On the Fermi velocity and density of states near the Fermi level of crystals of two elements

For 10 crystals of two elements, the Fermi velocity and density of states near the Fermi level were calculated in FLEUR with WC, and the table collects the results. Structural relaxation had been done separately, with PBEsol. Unlike the other columns, the mean atomic mass was fixed by the formula alone.

| crystal | mean Fermi velocity (×10⁵ m/s) | mean atomic mass (u) | DOS within 0.2 eV of the Fermi level (states/eV per atom) |
|---|---|---|---|
| MnFe3 (P4/mmm) | 2.5 | 55.62 | 1.02 |
| VNi3 (I4/mmm) | 2.7 | 56.76 | 0.66 |
| CoAg (WC type) | 3.1 | 83.40 | 1.10 |
| FeAu3 (C2/m) | 4.1 | 161.69 | 0.69 |
| ZrPt (CsCl type) | 5.7 | 143.15 | 0.98 |
| NbB (Cmcm) | 6.0 | 51.86 | 0.24 |
| Al3Rh (Cu3Au type) | 6.2 | 45.96 | 0.31 |
| PdSi (Pmmn) | 7.3 | 67.25 | 0.25 |
| Cu3Pt (P-6m2) | 8.4 | 96.43 | 0.35 |
| InSn (C2/m) | 13.1 | 116.76 | 0.47 |

Crystals with a higher Fermi velocity mostly had a lower density of states near the Fermi level. A counterexample was InSn compared with NbB. Its Fermi velocity of 13.1 ×10⁵ m/s exceeded the 6.0 ×10⁵ m/s of NbB, but its density of states near the Fermi level of 0.47 states/eV per atom was higher than the 0.24 states/eV per atom of NbB. The lowest Fermi velocity in the table belonged to MnFe3 (2.5 ×10⁵ m/s), the highest to InSn (13.1 ×10⁵ m/s).